The surface energy and band gap of films with (110) faces that contain oxygen from calculations

We use VASP 6.6.1 with r2SCAN to calculate the surface energy and band gap of 19 films with (110) faces that contain oxygen. The table shows the results.

```
crystal        crystal structure    film  surface energy (J/m²)  band gap (eV)
AuO(110)                  P2_1/c  14.0 Å                    1.2           0.00
Ti4CO(110)                I4_1md   7.4 Å                    2.8           0.00
RhO2(110)                 rutile   9.5 Å                    1.5           0.00
ZnCdO2(110)               P4/mmm   6.8 Å                    0.6           0.29
TaRhO4(110)               I4_1md   7.1 Å                    1.6           0.75
MgZn4O5(110)              I4/mmm   4.3 Å                    0.9           1.60
ZnO(110)                P4_2/mnm   5.9 Å                    1.1           1.93
BSbO4(110)              I4_1/amd   6.7 Å                    1.4           2.02
BiVO4(110)              I4_1/amd   7.7 Å                    0.6           2.42
TiO2(110)                 rutile  13.0 Å                    0.7           2.46
BaO2(110)                 I4/mmm  13.3 Å                    0.5           2.79
Ba2YTaO6(110)              Fm-3m  11.9 Å                    1.5           2.85
NaNO2(110)                  Imm2   8.9 Å                    0.2           2.86
Nb2O5(110)                  C2/m   7.3 Å                    0.7           3.12
HfO2(110)               I4_1/amd   4.2 Å                    2.1           3.41
Ta2O5(110)                  C2/c   9.1 Å                    1.1           3.47
MgO(110)             zinc blende  21.2 Å                    1.5           3.61
SiO2(110)                 rutile  11.9 Å                    1.4           4.80
AlPO4(110)                C222_1  10.2 Å                    1.1           5.98
```

Sorting the crystals by surface energy does not bring the band gap into any clear order. The surface energy ranges from 0.2 J/m² for NaNO2(110) up to 2.8 J/m² for Ti4CO(110).